# Minimum optical phonon frequency, maximum zone-centre phonon frequency without LO shift and mean nearest-neighbour distance of crystals of space group I4/mmm

For 16 crystals of space group I4/mmm I computed the minimum optical phonon frequency, maximum zone-centre phonon frequency without LO shift and mean nearest-neighbour distance with PET-OMAD-S. The calculations were carried out in UPET, and the table summarizes the results.

| crystal | min. optical phonon at Γ (cm⁻¹) | max. phonon at Γ, no LO shift (cm⁻¹) | mean nearest-neighbour distance (Å) |
|---|---|---|---|
| Pb5Te4S | -85.48 | 183.9 | 3.10 |
| Cd3Te2Se | 11.26 | 139.3 | 2.86 |
| RbO2 | 144.26 | 1187.2 | 1.80 |
| CuAuSn | 34.36 | 178.9 | 2.67 |
| CsN2 | 134.75 | 1927.5 | 1.79 |
| SrAu2Si2 | 56.55 | 386.6 | 2.64 |
| HfCo2Si2 | 138.88 | 527.3 | 2.34 |
| Ba2ZrS4 | 48.44 | 367.0 | 2.66 |
| ZnRe2 | 180.25 | 230.6 | 2.61 |
| Rb2Mg5Sn3 | -30.13 | 260.9 | 3.10 |
| In2AgSn2 | 28.57 | 112.7 | 3.11 |
| Nb3Pt4 | 65.46 | 228.3 | 2.71 |
| V3Pt4 | 65.55 | 289.2 | 2.60 |
| ZrAl3 | 126.37 | 332.3 | 2.82 |
| Ta3Pt4 | 70.64 | 186.1 | 2.71 |
| Nb4CN2 | 131.99 | 696.0 | 2.15 |

- The minimum optical phonon frequency ranges from -85.48 cm⁻¹ for Pb5Te4S to 180.25 cm⁻¹ for ZnRe2.
- The minimum optical phonon frequency and the mean nearest-neighbour distance broadly run against each other in this table. A higher minimum optical phonon frequency usually comes with a smaller mean nearest-neighbour distance.
- I find a departure from this tendency in ZrAl3 and SrAu2Si2. The minimum optical phonon frequency is 126.37 cm⁻¹ for ZrAl3 and 56.55 cm⁻¹ for SrAu2Si2, so it is higher for ZrAl3, yet the mean nearest-neighbour distance of ZrAl3, 2.82 Å, is larger than the 2.64 Å of SrAu2Si2.
- I also find the opposite behaviour for ZnRe2 and CsN2, where the higher minimum optical phonon frequency belongs to ZnRe2 (180.25 cm⁻¹, compared with 134.75 cm⁻¹ for CsN2) but the mean nearest-neighbour distance of ZnRe2, 2.61 Å, is larger than the 1.79 Å obtained for CsN2.
- Averaged over the 3 crystals that contain tin, the minimum optical phonon frequency is 10.93 cm⁻¹. For the other crystals the mean is 83.76 cm⁻¹.
- The series V3Pt4 65.55 cm⁻¹, Nb3Pt4 65.46 cm⁻¹, Ta3Pt4 70.64 cm⁻¹ differs only in one element, taken down a group, but the minimum optical phonon frequency shows no steady trend along it.

Negative values in the table of phonon frequencies stand for imaginary frequencies. Where they appear, the structure is not stable in the form considered here.